The table below lists the volume per atom, density and formation energy of 15 crystals that contain selenium, calculated with MACE-MPA-0 in MACE 0.3.16.

```
crystal              volume per atom (Å³)  density (g/cm³)  formation energy (eV/atom)
TlSe (P6_3/mmc)                      35.1            6.710                     -0.2040
Cd4Te2SeS (Pm)                       32.1            5.273                     -0.5485
Mg2ZnCd3Te2Se4 (Cm)                  30.1            4.698                     -0.7867
Sr2CaSe3 (P-3m1)                     29.7            4.217                     -2.0567
GaInTeSe (Fmmm)                      29.6            5.492                     -0.4115
CaMgSe2 (C2/m)                       28.5            3.240                     -1.5460
TaNbSe5 (Pmm2)                       26.9            5.903                     -0.3750
Mg3SnSe4 (Pm-3m)                     22.9            4.591                     -0.9742
Zn4PbSe5 (I4/mmm)                    21.8            6.577                     -0.3667
Cu6Te2Se3S (P3m1)                    21.3            5.888                     -0.0989
MgSe (NiAs type)                     21.1            4.071                     -1.2389
Pt3As2Se2 (I2_13)                    19.3           11.000                     -0.1573
Ta3Se2S2 (Cm)                        18.5            9.808                     -0.7781
Fe2TeSe (P-6m2)                      17.4            7.594                      0.0211
CoPtSeS (P-6m2)                      15.9            9.524                     -0.0437
```

Where the formation energy is higher, the density is usually higher too. The trend has exceptions. Cu6Te2Se3S has a higher formation energy than Ta3Se2S2 (-0.0989 eV/atom against -0.7781 eV/atom), yet its density, 5.888 g/cm³, is lower than that of Ta3Se2S2, 9.808 g/cm³. Compare Mg2ZnCd3Te2Se4 (formation energy -0.7867 eV/atom, density 4.698 g/cm³) with Ta3Se2S2 (formation energy -0.7781 eV/atom, density 9.808 g/cm³). The formation energy nearly agrees, while the density does not. Among the crystals that contain magnesium, 4 in number, the mean formation energy is -1.1364 eV/atom, against -0.4563 eV/atom among the others. Of all the crystals in the table, Fe2TeSe has the highest formation energy (0.0211 eV/atom) and Sr2CaSe3 has the lowest formation energy (-2.0567 eV/atom).